For 10 aluminium vacancies, the defect formation energy and maximum shift of a host atom given below were obtained from SevenNet-l3i5 calculations performed with SevenNet.

```
crystal   crystal structure                                                                               defect  defect formation energy (eV)  max. shift of a host atom (Å)
AlBN2                    Cm  Al vacancy (5-fold site), −0.5% biaxial strain in the (001) plane, cell of 31 atoms                         5.420                            0.6
Al2SbP                P-4m2                                                         Al vacancy, cell of 31 atoms                         1.857                            0.4
Al2GaSb3               P3m1                                           Al vacancy (site 1 of 2), cell of 23 atoms                         1.267                            0.3
GaAlAs2                  Cm                                           Al vacancy (site 3 of 3), cell of 23 atoms                         2.577                            0.2
TaAlO4                 C2/m                                                         Al vacancy, cell of 35 atoms                        11.999                            0.2
Al5Ni2             P6_3/mmc                                 Al vacancy (next to 6 Al and 6 Ni), cell of 27 atoms                        −0.253                            0.2
GaAlN2                 R-3m                                                         Al vacancy, cell of 31 atoms                         6.538                            0.1
AlCu3                 Fm-3m                                                         Al vacancy, cell of 31 atoms                         2.001                            0.1
TiAlGa               I4_1md                           Al vacancy (next to 2 Al, 4 Ga and 6 Ti), cell of 23 atoms                         1.791                            0.1
AlWMo2              Heusler                                                         Al vacancy, cell of 31 atoms                         3.036                            0.0
```

The defect formation energy and the maximum shift of a host atom appear to be unrelated in this table. Defect energies are reported for neutral defects, with the pure elements as the reservoirs for the exchanged atoms.